# Mean nearest-neighbour distance and surface energy of films with (100) faces that contain sulfur

I calculated the mean nearest-neighbour distance and surface energy of 8 films with (100) faces that contain sulfur with PET-OMAD-S, using UPET, and the values are collected in the table below.

| crystal | crystal structure | film | mean nearest-neighbour distance (Å) | surface energy (J/m²) |
|---|---|---|---|---|
| Rb2S3(100) | Cmc2_1 | 11.0 Å | 2.5508 | 0.216 |
| ZnCd4Se2S3(100) | Imm2 | 8.2 Å | 2.4285 | 0.360 |
| HfSnS4(100) | P2_1 | 18.6 Å | 2.4682 | 0.497 |
| Be2Cd3TeS4(100) | I-4m2 | 3.9 Å | 2.2168 | 0.299 |
| InBiS2(100) | P2_1/m | 12.5 Å | 2.5961 | 0.215 |
| SrCu2SiS4(100) | I-42m | 12.3 Å | 2.2728 | 0.374 |
| PdS2(100) | Pbca | 8.3 Å | 2.1421 | 0.808 |
| Cd5TeSe2S2(100) | Imm2 | 6.4 Å | 2.5409 | 0.357 |

There is a loose tendency for crystals with a larger mean nearest-neighbour distance to have a lower surface energy. I'd point out HfSnS4(100) and Be2Cd3TeS4(100) as a counterexample. HfSnS4(100) has a mean nearest-neighbour distance of 2.4682 Å and Be2Cd3TeS4(100) one of 2.2168 Å, while their surface energies are 0.497 J/m² and 0.299 J/m², so the surface energy of HfSnS4(100) is higher. I get the highest surface energy for PdS2(100) (0.808 J/m²) and the lowest surface energy for InBiS2(100) (0.215 J/m²).